Band gaps of crystals that contain phosphorus

This table covers band gaps for 10 crystals that contain phosphorus. The numbers come from calculations. They were run in GPAW 26.7.0 with HSE06@PBE. The crystal structures were relaxed beforehand with PBEsol. The mean atomic mass comes straight from the chemical formula. It is not part of the calculations. These calculations do not show whether every crystal here can be made. Some exist only on paper.

```
crystal	mean atomic mass (u)	band gap (eV)
BaPCl (Cc)	67.92	1.57
Al2In2SbAsP2 (Pm)	67.78	1.05
Ga3As2P (Imm2)	65.00	1.74
YZnAgP2 (P3m1)	64.82	0.97
Ga4AsP3 (P-43m)	55.84	1.90
NaCdP (P6_3mc)	55.46	0.79
Ga3InB2P6 (P3m1)	44.29	0.88
Al3Ga2InP6 (Pm)	43.42	2.20
InB3P4 (I-42m)	33.89	1.27
Al2BP3 (Imm2)	26.28	1.55
```

Compare the band gap with the mean atomic mass. No clear pattern appears. The mean band gap is 1.68 eV for the 4 crystals that contain gallium. It is 1.20 eV for the remaining ones.